# Single layers that contain oxygen: minimum direct gap and electron affinity

All values in the table are calculated. They cover the minimum direct gap and electron affinity of 8 single layers that contain oxygen and come from LDA runs in SIESTA.

| crystal | minimum direct gap (eV) | electron affinity (eV) |
|---|---|---|
| LiIO4 | 2.41 | 6.52 |
| PtO2 | 2.18 | 5.47 |
| LiBrO4 | 3.23 | 5.31 |
| CdPb5O6 | 2.45 | 2.09 |
| LiClO4 | 6.24 | 1.98 |
| ZnH2O2 | 2.70 | 1.19 |
| CaH2O2 | 4.22 | 0.74 |
| MgH2O2 | 3.87 | 0.72 |

The minimum direct gap generally runs against the electron affinity: where one is larger, the other is usually smaller. Not every pair fits. LiClO4 has an electron affinity of 1.98 eV and MgH2O2 one of 0.72 eV, yet the minimum direct gap of LiClO4 (6.24 eV) is larger than that of MgH2O2 (3.87 eV). Splitting the table, the 3 crystals that contain hydrogen give a mean electron affinity of 0.88 eV, the remainder 4.27 eV.